### Density and mean nearest-neighbour distance for crystals that contain aluminium

Calculated values of density and mean nearest-neighbour distance for 9 crystals that contain aluminium follow. Method: PBE. Program: VASP 6.6.1. The mean atomic mass is not a calculated result. It follows from the formula.

| crystal | structure | density (g/cm³) | mean nearest-neighbour distance (Å) | mean atomic mass (u) |
|---|---|---|---|---|
| AlPt2 | I4/mmm | 15.47 | 2.605 | 139.05 |
| AlGa2In | Pmmm | 5.69 | 2.935 | 70.31 |
| Al3Au | Fm-3m | 6.69 | 2.819 | 69.48 |
| AlIn3P4 | R3m | 4.12 | 2.498 | 61.92 |
| Al4Ni3Pt | Pm | 7.62 | 2.452 | 59.89 |
| Al2GaInAsP3 | Cm | 3.70 | 2.413 | 50.79 |
| Al2B2P3N | P3m1 | 2.76 | 1.932 | 22.81 |
| AlF3 | Cmcm | 2.69 | 1.823 | 20.99 |
| Al2NiB6 | R-3m | 3.92 | 1.924 | 19.72 |

A higher mean atomic mass mostly goes with a larger mean nearest-neighbour distance in this table. AlPt2 runs against this: its mean atomic mass is higher than that of AlGa2In (139.05 u against 70.31 u), yet its mean nearest-neighbour distance is smaller (2.605 Å against 2.935 Å). AlGa2In has the largest mean nearest-neighbour distance in the table (2.935 Å), and AlF3 has the smallest mean nearest-neighbour distance (1.823 Å).